## Table of mean nearest-neighbour distance and lattice parameter c for crystals of space group P6_3/mcm that contain antimony

For 6 crystals of space group P6_3/mcm that contain antimony we calculated the mean nearest-neighbour distance and lattice parameter c with PBE, using Quantum ESPRESSO 7.5, and the results are collected in the following table.

| crystal | mean nearest-neighbour distance (Å) | c (Å) |
|---|---|---|
| La5Sb3 | 3.26 | 6.6802 |
| Zr5Bi3Sb | 2.97 | 6.0556 |
| Sc5NiSb3 | 2.81 | 5.9825 |
| Sc5PtSb3 | 2.88 | 5.9538 |
| Sc5CoSb3 | 2.79 | 5.9506 |
| Sc5FeSb3 | 2.81 | 5.9200 |

Crystals with a larger mean nearest-neighbour distance mostly have a larger lattice parameter c as well. The tendency does not hold everywhere. Compare Sc5PtSb3 and Sc5NiSb3: the mean nearest-neighbour distance is 2.88 Å for Sc5PtSb3 and 2.81 Å for Sc5NiSb3, while the lattice parameter c is 5.9538 Å for Sc5PtSb3 and 5.9825 Å for Sc5NiSb3, so the lattice parameter c of Sc5PtSb3 is smaller. La5Sb3 has the largest mean nearest-neighbour distance here, 3.26 Å, while Sc5CoSb3 has the smallest mean nearest-neighbour distance, 2.79 Å.